I calculated the band gap, density and volume per atom of 8 crystals that contain oxygen with PBEsol+D3(BJ), using GPAW, and collect the results in the table below. The mean atomic mass follows from the formula and does not depend on the calculations.

| crystal | band gap (eV) | density (g/cm³) | volume per atom (Å³) | mean atomic mass (u) |
|---|---|---|---|---|
| K2Ga2TeSO2 (Pmm2) | 0.0 | 3.83 | 22.2 | 51 |
| AlInO3 (R3c) | 2.5 | 6.26 | 10.1 | 38 |
| Ga2O3 (R-3c) | 2.6 | 6.31 | 9.9 | 37 |
| SrLiO2 (P4/mmm) | 0.0 | 4.11 | 12.8 | 32 |
| MgZnO2 (P4/mmm) | 1.7 | 5.41 | 9.3 | 30 |
| Mg2SiO4 (spinel) | 5.1 | 3.59 | 9.3 | 20 |
| AlHO2 (Pmmn) | 5.3 | 3.20 | 7.8 | 15 |
| BeO (P4_2/mnm) | 7.0 | 2.90 | 7.2 | 13 |

The volume per atom and the band gap broadly run against each other in this table. A larger volume per atom usually comes with a smaller band gap. The trend breaks down for Ga2O3 relative to MgZnO2. Its volume per atom is larger, at 9.9 Å³ against 9.3 Å³, but its band gap is larger, at 2.6 eV against 1.7 eV.